**Crystals of 5 elements: net spin moments per atom**

I calculated the net spin moments per atom of 11 crystals of 5 elements with r2SCAN in the unnamed code, and the table below lists the results. The crystal structures had been relaxed with PBEsol before these calculations. I took the mean atomic mass from the formula, not from the calculations.

| crystal | mean atomic mass (u) | net moment per atom (μB) |
|---|---|---|
| HfNbVIrO8 (Pmmm) | 53.55 | 0.08 |
| Sr2MnGaO5F (Pmmm) | 39.89 | 0.30 |
| CdCu3SiSnO8 (R3m) | 41.27 | 0.21 |
| BaSrVSbO6 (Pm) | 49.36 | 0.07 |
| HfNbVWO8 (Pmmm) | 52.85 | 0.22 |
| Co2NiCu8Ag4Rh (P4mm) | 76.21 | 0.23 |
| HfNbVMoO8 (Pmmm) | 45.52 | 0.33 |
| Sr3ZrTiRuO9 (P3m1) | 43.13 | 0.13 |
| MgZnCdCuO4 (Pm) | 41.20 | 0.12 |
| Hf2Ti4TaNbO16 (Imm2) | 44.93 | 0.08 |
| HfMn3Fe3SiGe5 (P2) | 69.39 | 0.98 |

Of all rows, HfMn3Fe3SiGe5 shows the largest net spin moment per atom, at 0.98 μB. The smallest net spin moment per atom belongs to BaSrVSbO6, at 0.07 μB. There is no clear trend linking the net spin moment per atom to the mean atomic mass across these rows. A caveat: calculations of this kind don't show which of these crystals can be made, and a few exist only in theory.